## Table of elastic constant C33, mean nearest-neighbour distance, formation energy and elastic constant C13 for crystals of four elements

This report covers 19 crystals of four elements. Their elastic constant C33, mean nearest-neighbour distance, formation energy and elastic constant C13 were obtained from PET-OMat-S calculations carried out with UPET.

| crystal | C33 (GPa) | mean nearest-neighbour distance (Å) | formation energy (eV/atom) | C13 (GPa) |
|---|---|---|---|---|
| VSiSnC (P3m1) | 219.9 | 2.086 | 0.747 | 44.82 |
| Co3NiCu8Ag4 (P3m1) | 213.1 | 2.559 | 0.209 | 81.79 |
| Ga2InBi2P (P3m1) | 72.7 | 2.638 | 0.034 | 26.86 |
| AlCuBrN (R3m) | 51.7 | 2.060 | 0.025 | 13.94 |
| CoCuTeSe (R3m) | 97.3 | 2.521 | 0.001 | 70.68 |
| Co2NiPdAs2 (P-62m) | 157.6 | 2.383 | -0.101 | 132.24 |
| LiMnBe3Au3 (R3) | 208.2 | 2.469 | -0.122 | 62.79 |
| Co5Ni3SiGe3 (P3m1) | 159.7 | 2.364 | -0.222 | 115.67 |
| CdGeTeS (R3m) | 25.2 | 2.724 | -0.255 | 5.77 |
| TiAl2GaAs4 (P-4m2) | 95.3 | 2.491 | -0.348 | 51.19 |
| Al2Ga3In3P8 (P3m1) | 148.1 | 2.426 | -0.367 | 34.07 |
| MgHg3Te2Se2 (P3m1) | 60.0 | 2.758 | -0.369 | 24.69 |
| CoPtRu2Si8 (R3m) | 217.9 | 2.391 | -0.377 | 145.06 |
| ZnCd5Te4Se2 (P3m1) | 68.4 | 2.741 | -0.502 | 24.25 |
| Na2LiCuTe2 (P-6m2) | 22.4 | 2.857 | -0.717 | 12.62 |
| ZrTa2Nb2N5 (R-3m) | 316.9 | 2.213 | -1.104 | 252.75 |
| Cs2SnPbI6 (P4/m) | 35.4 | 3.348 | -1.119 | 9.48 |
| Y2ScInN4 (R3m) | 309.1 | 2.360 | -1.293 | 81.47 |
| Zr4HfC2N3 (R-3m) | 398.5 | 2.295 | -1.506 | 139.72 |

A higher elastic constant C13 is usually found in the crystals with a higher elastic constant C33, although not in every case. Compare VSiSnC with Co2NiPdAs2. Although VSiSnC has a higher elastic constant C33 (219.9 GPa versus 157.6 GPa), its elastic constant C13 is lower (44.82 GPa versus 132.24 GPa). The mean elastic constant C33 is 269.1 GPa among the 4 crystals that contain nitrogen and 120.1 GPa among the rest.